Crystals of space group C2: effective electron mass and minimum direct gap

I used GPAW 26.7.0 with revPBE to calculate the effective electron mass and minimum direct gap of 6 crystals of space group C2, and the table lists the results. All structures had first been relaxed using PBEsol.

<table>
<tr><th>crystal</th><th>electron mass (mₑ)</th><th>minimum direct gap (eV)</th></tr>
<tr><td>ZnHg2Te3</td><td>0.24</td><td>0.832</td></tr>
<tr><td>TaNbAl2S8</td><td>0.78</td><td>1.544</td></tr>
<tr><td>Zr3Si3N8</td><td>0.67</td><td>1.630</td></tr>
<tr><td>Hf3Si3N8</td><td>0.64</td><td>1.848</td></tr>
<tr><td>LiAsP3HO10</td><td>0.80</td><td>4.433</td></tr>
<tr><td>SiO2</td><td>1.62</td><td>6.566</td></tr>
</table>

- Of the crystals in the table, SiO2 has the largest effective electron mass (1.62 mₑ) and ZnHg2Te3 the smallest (0.24 mₑ).
- Crystals with a larger minimum direct gap mostly have a larger effective electron mass as well.
- Compared with TaNbAl2S8, Hf3Si3N8 has a larger minimum direct gap, 1.848 eV against 1.544 eV. Its effective electron mass, however, is smaller: 0.64 mₑ for Hf3Si3N8 and 0.78 mₑ for TaNbAl2S8.